For 10 crystals that contain aluminium, the minimum direct gap, formation energy and volume per atom were calculated with PBEsol using VASP, and the results are collected in the table below.

```
crystal      structure  minimum direct gap (eV)  formation energy (eV/atom)  volume per atom (Å³)
AlGa6Sb7          Imm2                      0.2                       -0.12                28.664
Al5InAs6            Cm                      1.5                       -0.39                23.700
Al3Ga5As4P4         Cm                      1.4                       -0.40                21.464
AlGa3AsP3         P3m1                      1.0                       -0.41                20.811
Al4As3N          I-42m                      0.7                       -0.57                18.881
HgAl2Se4           I-4                      1.5                       -0.67                25.352
MgAlGa3CdS8        R3m                      1.5                       -0.82                19.466
ScAl6GaN8         C2/m                      2.8                       -1.28                 8.860
Sc2AlGaN4          I-4                      2.8                       -1.32                12.514
Sc3AlInN5         Imm2                      1.0                       -1.41                10.956
```

Among these crystals, the formation energy is highest for AlGa6Sb7 (-0.12 eV/atom) and lowest for Sc3AlInN5 (-1.41 eV/atom). In most cases, a larger volume per atom is accompanied by a higher formation energy. HgAl2Se4 departs from this tendency: its volume per atom is larger than that of Al3Ga5As4P4 (25.352 Å³ against 21.464 Å³), yet its formation energy is lower (-0.67 eV/atom against -0.40 eV/atom). The 3 crystals that contain scandium have a mean formation energy of -1.34 eV/atom, against -0.48 eV/atom for the remaining crystals.